The following table reports the electron affinity, ionisation energy and band gap of 9 films that contain sulfur. All values were computed at the PBEsol level with GPAW. The crystal structures had previously been relaxed with LDA.

\begin{tabular}{lrrrrr}
\hline
crystal & crystal structure & film & electron affinity (eV) & ionisation energy (eV) & band gap (eV) \\
\hline
SiS2(110) & I-42d & 13.3 Å & 3.994 & 6.4 & 2.377 \\
ZrSnS4(110) & Imma & 7.6 Å & 5.213 & 6.1 & 0.926 \\
HfSnS3(010) & Pnma & 5.5 Å & 4.136 & 5.7 & 1.519 \\
Cd2TeS(11-20) & P3m1 & 6.5 Å & 3.839 & 5.6 & 1.796 \\
AlInS3(10-10) & P6\_3/mmc & 13.5 Å & 4.679 & 5.5 & 0.773 \\
ZrPbS3(010) & Pnma & 5.6 Å & 3.924 & 5.4 & 1.454 \\
ZnHg2Te2S(010) & – & 13 Å, S at the surface & 4.781 & 5.1 & 0.305 \\
Sb4Te3S3(010) & C2/m & 8.2 Å & 3.937 & 4.7 & 0.757 \\
PbS(001) & rock salt & 17.5 Å & 3.542 & 4.3 & 0.793 \\
\hline
\end{tabular}

For most of the crystals, a larger band gap goes together with a higher ionisation energy. One departure from the trend involves Cd2TeS(11-20) and ZrSnS4(110): Cd2TeS(11-20) has the larger band gap of the two (1.796 eV versus 0.926 eV) but the lower ionisation energy (5.6 eV versus 6.1 eV). The trend is also broken by PbS(001) relative to ZnHg2Te2S(010): despite a larger band gap (0.793 eV versus 0.305 eV), PbS(001) shows an ionisation energy of 4.3 eV, which is lower than the 5.1 eV of ZnHg2Te2S(010). The band gap ranges from 0.305 eV for ZnHg2Te2S(010) to 2.377 eV for SiS2(110).